Crystals that contain calcium: longitudinal speed of sound and formation energy

The table below lists the longitudinal speed of sound and formation energy of 10 crystals that contain calcium, all calculated with PET-OMat-S in UPET.

| crystal | structure | longitudinal speed of sound (km/s) | formation energy (eV/atom) |
|---|---|---|---|
| Ca3Ag3As2P | P-6 | 4.5 | -0.77 |
| CaMg2Sb2 | P-3m1 | 4.4 | -0.71 |
| CaAlIn | P-4m2 | 4.3 | -0.34 |
| CaGe2 | CdI2 type | 4.6 | -0.48 |
| BaCaMg4Sb4 | P2/m | 4.1 | -0.72 |
| CaLi3MnAs3 | R-3 | 4.4 | -0.57 |
| CaZrAl8 | C2/m | 6.0 | -0.15 |
| Ca3GeN | Pm-3m | 5.8 | -0.76 |
| CaScBiTe2Se2 | P2/m | 3.4 | -1.10 |
| SrCa | R-3m | 3.1 | 0.03 |

SrCa tops the list for formation energy with 0.03 eV/atom, while CaScBiTe2Se2 comes last with -1.10 eV/atom. In this table, longitudinal speed of sound and formation energy show no clear relation to each other.